This table holds gap between filled and empty levels, change in volume per atom and maximum atomic spin moment for 12 tellurium-doped crystals. The values come from PBEsol calculations in the unnamed code.

```
crystal    crystal structure                      defect  gap between filled and empty levels (eV)  change in volume (%)  max. spin moment of an atom (μB)
MgO2                    Pa-3  Te-doped, cell of 48 atoms                                     0.046                 3.370                             0.152
NaCrSe2                 R-3m  Te-doped, cell of 28 atoms                                     0.711                 1.815                             2.829
KClO3                 P2_1/m  Te-doped, cell of 40 atoms                                     0.573                 2.334                             0.224
K3I2Cl                 P-3m1  Te-doped, cell of 24 atoms                                     0.000                -0.073                             0.609
TlAg2I3                 Cmcm  Te-doped, cell of 24 atoms                                     0.231                -1.104                             0.248
NiO                     R-3m  Te-doped, cell of 28 atoms                                     0.000                 4.872                             1.300
CaF2                fluorite  Te-doped, cell of 24 atoms                                     1.013                 4.914                             0.622
Cs2PtIBr3               Amm2  Te-doped, cell of 28 atoms                                     0.056                 0.375                             0.239
GaN                 wurtzite  Te-doped, cell of 36 atoms                                     0.000                 3.250                             0.145
Sr2CrClO4               Pbcm  Te-doped, cell of 32 atoms                                     0.000                 1.026                             0.593
Cs6Cl4O                 R-3c  Te-doped, cell of 44 atoms                                     0.000                 1.934                             0.234
BaScIO2                 Cmcm  Te-doped, cell of 30 atoms                                     0.023                 0.293                             0.553
```

Across these entries, maximum atomic spin moment and gap between filled and empty levels vary without a clear connection. The maximum atomic spin moment ranges from 0.145 μB for Te-doped GaN to 2.829 μB for Te-doped NaCrSe2.